Results for crystals of space group P3m1 that contain phosphorus: band gaps

In the table below are the band gaps of 11 crystals of space group P3m1 that contain phosphorus. These values were not taken from elsewhere but calculated by us with LDA in PySCF. The structures used here were relaxed beforehand with r2SCAN. Unlike the other columns, the mean atomic mass was not calculated but taken from the formula of each crystal.

\begin{tabular}{lrr}
\hline
crystal & band gap (eV) & mean atomic mass (u) \\
\hline
In2AsP & 0.00 & 83.9 \\
AlIn2Sb2P & 0.00 & 88.5 \\
GaInSbP & 0.00 & 84.3 \\
AlGaTlP3 & 0.34 & 65.7 \\
InB2PN2 & 0.45 & 32.6 \\
CsKSn2P2 & 0.54 & 78.6 \\
GaB2PN2 & 0.82 & 25.1 \\
AlGaInP3 & 0.92 & 50.7 \\
AlGaBP3 & 0.94 & 33.4 \\
AlIn2P3 & 0.96 & 58.3 \\
GaAlP2 & 1.37 & 39.7 \\
\hline
\end{tabular}

The table suggests that a larger band gap goes, more often than not, with a lower mean atomic mass. The comparison between AlIn2P3 and InB2PN2 runs the other way. Although the band gap of AlIn2P3 is larger, at 0.96 eV against 0.45 eV, its mean atomic mass is higher, at 58.3 u against 32.6 u. On average, the band gap is 0.39 eV among the 6 crystals that contain indium, compared with 0.80 eV among the rest of the table.